# The mean nearest-neighbour distance and band gap of crystals of space group P-43m that contain nitrogen

Calculated values of the mean nearest-neighbour distance and band gap are given below for 10 crystals of space group P-43m that contain nitrogen. They were obtained with PBE, using Quantum ESPRESSO 7.5. It should be borne in mind that the mean atomic mass is determined by the chemical formula alone and was not calculated.

| crystal | mean atomic mass (u) | mean nearest-neighbour distance (Å) | band gap (eV) |
|---|---|---|---|
| B4PN3 | 15 | 1.669 | 1.7 |
| Al4PN3 | 23 | 2.005 | 0.0 |
| InB3N4 | 25 | 1.716 | 3.4 |
| Ga4PN3 | 44 | 2.056 | 0.0 |
| Ni4N | 50 | 1.752 | 0.0 |
| ScIn3N4 | 56 | 2.140 | 1.1 |
| Al4Sb3N | 61 | 2.263 | 0.0 |
| In4PN3 | 67 | 2.259 | 0.0 |
| In4P3N | 71 | 2.381 | 0.0 |
| In4Sb3N | 105 | 2.499 | 0.0 |

Crystals with a larger mean nearest-neighbour distance tend to have a higher mean atomic mass as well. An exception is provided by Al4PN3 and InB3N4. The mean nearest-neighbour distance is larger for Al4PN3, at 2.005 Å compared with 1.716 Å, yet the mean atomic mass of Al4PN3 is lower, at 23 u compared with 25 u.